Calculated Debye temperature, mean nearest-neighbour distance and longitudinal speed of sound for crystals that contain oxygen

The table below lists the Debye temperature, mean nearest-neighbour distance and longitudinal speed of sound of 6 crystals that contain oxygen, calculated with SevenNet-l3i5 in SevenNet.

| crystal | structure | elastic Debye temperature (K) | mean nearest-neighbour distance (Å) | longitudinal speed of sound (km/s) |
|---|---|---|---|---|
| Zn2GeSnO6 | R3 | 528.68 | 1.9675 | 6.7 |
| IrRuO4 | Cmmm | 431.39 | 1.9773 | 6.3 |
| Sc2CdSnO6 | P-6m2 | 335.08 | 2.0663 | 5.7 |
| Lu3AlO6 | R-3 | 423.94 | 2.0231 | 5.6 |
| ScIn2Cu3O6 | C2/m | 353.24 | 1.9287 | 5.5 |
| In2CO | R-3m | 293.84 | 2.3801 | 4.4 |

Crystals with a higher Debye temperature mostly have a smaller mean nearest-neighbour distance. This does not hold for IrRuO4 and ScIn2Cu3O6. Although IrRuO4 has a higher Debye temperature, 431.39 K against 353.24 K, its mean nearest-neighbour distance of 1.9773 Å is larger than the 1.9287 Å of ScIn2Cu3O6. The mean nearest-neighbour distance ranges from 1.9287 Å for ScIn2Cu3O6 to 2.3801 Å for In2CO.